Calculated values of band gap and maximum atomic spin moment for crystals that contain chlorine

The following table gives the band gap and maximum atomic spin moment for 10 crystals that contain chlorine. These values come from r2SCAN+rVV10 calculations carried out in VASP. The crystal structures had been relaxed with rev-vdW-DF2 before these calculations.

| crystal | structure | band gap (eV) | max. spin moment of an atom (μB) |
|---|---|---|---|
| MoSnCl4 | P2/m | 0.000 | 1.918 |
| FeCl2 | C2/m | 0.000 | 3.591 |
| VClO | Pmmn | 0.146 | 1.868 |
| TiFeCl6 | R3 | 0.377 | 3.673 |
| MnNiI2Cl2 | Cm | 0.750 | 4.473 |
| CrFeBr3Cl3 | R3 | 1.108 | 3.920 |
| Ag2ReCl6 | R-3 | 1.338 | 2.447 |
| CrClO | Pmmn | 1.411 | 2.912 |
| NiCl2 | R-3m | 2.276 | 1.559 |
| MnCl2 | C2/m | 3.029 | 4.510 |

Across these crystals, the maximum atomic spin moment does not follow the band gap in any clear way.